Calculations with rigid-ion Morse, run in LAMMPS 22 Jul 2025, provide the Young's modulus and elastic constant C11 of the 19 crystals that contain oxygen below.

| crystal | structure | Young's modulus (GPa) | C11 (GPa) |
|---|---|---|---|
| MnZnO2 | P3m1 | 75.0 | 155.65 |
| ScFeO3 | R32 | 267.6 | 360.63 |
| CaCr4CoO8 | F-43m | 125.8 | 209.61 |
| Sr3Zr2SnO9 | P4/mmm | 248.6 | 367.21 |
| MgNi2O3 | P-3m1 | 276.6 | 333.32 |
| MgO | zinc blende | 83.0 | 135.60 |
| CaZnO2 | R3m | 167.3 | 111.76 |
| ZrSiO4 | F-43m | 51.4 | 118.11 |
| Mg4Zn3NiO8 | P3m1 | 92.1 | 189.58 |
| CaZn3O4 | R-3m | 222.4 | 263.90 |
| NiO | rock salt | 290.1 | 346.57 |
| SrCaTiSnO6 | P4mm | 241.1 | 283.41 |
| SiGeO4 | P-42_1m | 399.7 | 447.13 |
| ZrTiO4 | R-3m | 263.6 | 387.71 |
| Ba2ZrTiO6 | Fm-3m | 228.1 | 263.49 |
| Sr2CaTi2O7 | I4mm | 180.4 | 223.41 |
| Zn4SiSnO8 | I-4 | 91.0 | 139.35 |
| CrCuSn2O6 | R3 | 208.2 | 292.18 |
| Ca3ZrTi2O9 | P4/mmm | 261.0 | 349.55 |

The Young's modulus ranges from 51.4 GPa for ZrSiO4 to 399.7 GPa for SiGeO4. The table shows a tendency for the Young's modulus to be higher when the elastic constant C11 is higher. One exception involves MnZnO2 and CaZnO2. The elastic constant C11 of MnZnO2 (155.65 GPa) exceeds that of CaZnO2 (111.76 GPa), while its Young's modulus (75.0 GPa) is lower than that of CaZnO2 (167.3 GPa). A mean Young's modulus of 129.6 GPa holds for the 5 crystals that contain zinc, against 223.2 GPa for the rest.